**Calculated net spin moments per atom of crystals of space group P-4m2**

This table collects calculated net spin moments per atom for 12 crystals of space group P-4m2, obtained with PBE in CP2K. All crystal structures had previously been relaxed using PBEsol. The mean atomic mass is given by the composition and needs no calculation.

```
crystal     net moment per atom (μB)  mean atomic mass (u)
Mn2Ni3Au3                      1.164                109.61
Mn2AgAuAs2                     1.192                 94.09
TiTa3Co8                       0.224                 88.52
Mn2CuAgAs2                     1.136                 71.86
MnCo2Ni4Ru                     1.143                 63.58
MnFeCo2Ni4                     1.404                 57.93
HfVO4                          0.167                 48.90
TaNbV2O8                       0.319                 41.98
ZnNiO2                         0.001                 39.02
KMnCuN2                        0.599                 37.12
KVCuN2                         0.192                 36.32
TiNbO4                         0.000                 34.13
```

The net spin moment per atom ranges from 0.000 μB for TiNbO4 to 1.404 μB for MnFeCo2Ni4. Most crystals with a higher mean atomic mass also show a larger net spin moment per atom. The tendency does not hold for TiTa3Co8 and MnFeCo2Ni4. Although TiTa3Co8 has a higher mean atomic mass, 88.52 u against 57.93 u, its net spin moment per atom of 0.224 μB is smaller than the 1.404 μB of MnFeCo2Ni4. HfVO4 and KMnCuN2 also depart from the tendency. Although HfVO4 has the higher mean atomic mass of the two (48.90 u against 37.12 u), its net spin moment per atom of 0.167 μB is smaller than the 0.599 μB found for KMnCuN2. The 6 crystals that contain manganese have a mean net spin moment per atom of 1.106 μB. The others have a mean net spin moment per atom of 0.150 μB.